### Table of maximum atomic spin moment and gap between filled and empty levels for point defects in crystals that contain antimony

The table below gives the maximum atomic spin moment and gap between filled and empty levels of 6 point defects in crystals that contain antimony, as calculated with HSE06@PBE in GPAW. The crystal structures had been relaxed with r2SCAN before these calculations were made.

```json
[
  {"crystal": "Ge3Sb2O9", "crystal structure": "–", "defect": "Al-doped, sheet, cell of 28 atoms", "max. spin moment of an atom (μB)": 0.156, "gap between filled and empty levels (eV)": 1.1},
  {"crystal": "PbSb2S3O3", "crystal structure": "Cm", "defect": "Sb vacancy, cell of 26 atoms", "max. spin moment of an atom (μB)": 0.240, "gap between filled and empty levels (eV)": 1.1},
  {"crystal": "NbSbO4", "crystal structure": "Pna2_1", "defect": "25% Sn", "max. spin moment of an atom (μB)": 0.257, "gap between filled and empty levels (eV)": 1.0},
  {"crystal": "K2TaSbO6", "crystal structure": "P4/mmm", "defect": "3.33% N", "max. spin moment of an atom (μB)": 0.266, "gap between filled and empty levels (eV)": 1.7},
  {"crystal": "Na3SbO4", "crystal structure": "P2/c", "defect": "6.25% N", "max. spin moment of an atom (μB)": 0.291, "gap between filled and empty levels (eV)": 2.5},
  {"crystal": "SbAsO4", "crystal structure": "–", "defect": "N-doped, sheet, cell of 24 atoms", "max. spin moment of an atom (μB)": 0.295, "gap between filled and empty levels (eV)": 2.6}
]
```

The largest maximum atomic spin moment in the table is found for N-doped SbAsO4 (0.295 μB), and the smallest for Al-doped Ge3Sb2O9 (0.156 μB). Where the gap between filled and empty levels is larger, the maximum atomic spin moment is mostly larger too. Against this tendency, Al-doped Ge3Sb2O9 has a larger gap between filled and empty levels than NbSbO4 with 25% Sn (1.1 eV against 1.0 eV) and still a smaller maximum atomic spin moment (0.156 μB against 0.257 μB).